This table gives calculated values of the minimum direct gap and mean nearest-neighbour distance for 11 crystals that contain oxygen. All calculations were carried out with r2SCAN+D3(BJ) in VASP 6.6.1.

```
crystal                    minimum direct gap (eV)  mean nearest-neighbour distance (Å)
H2SO4 (P2_12_12_1)                           7.173                                1.194
Mg3H4O5 (P-3m1)                              4.906                                1.333
SiO2 (P3_221)                                6.947                                1.611
Cu2SO4 (P2/c)                                1.224                                1.614
Li2O (Pn-3m)                                 3.796                                1.785
MoO2 (R3m)                                   1.577                                2.028
MgSnO2 (Imma)                                2.174                                2.039
LaAlO3 (cubic perovskite)                    4.149                                2.042
CuBiCl2O (Cmcm)                              0.370                                2.330
Tl2O (R-3m)                                  0.927                                2.532
BiBrO (P4/nmm)                               2.771                                2.609
```

At the top of the range for mean nearest-neighbour distance is BiBrO, with 2.609 Å. At the bottom is H2SO4, with 1.194 Å. The mean nearest-neighbour distance and the minimum direct gap broadly move in opposite directions. A crystal with a larger mean nearest-neighbour distance will usually have a smaller minimum direct gap, though not always. LaAlO3 and Cu2SO4 go against this tendency. The mean nearest-neighbour distance is larger for LaAlO3 (2.042 Å) than for Cu2SO4 (1.614 Å), whereas the minimum direct gap of LaAlO3, 4.149 eV, is larger than that of Cu2SO4, 1.224 eV.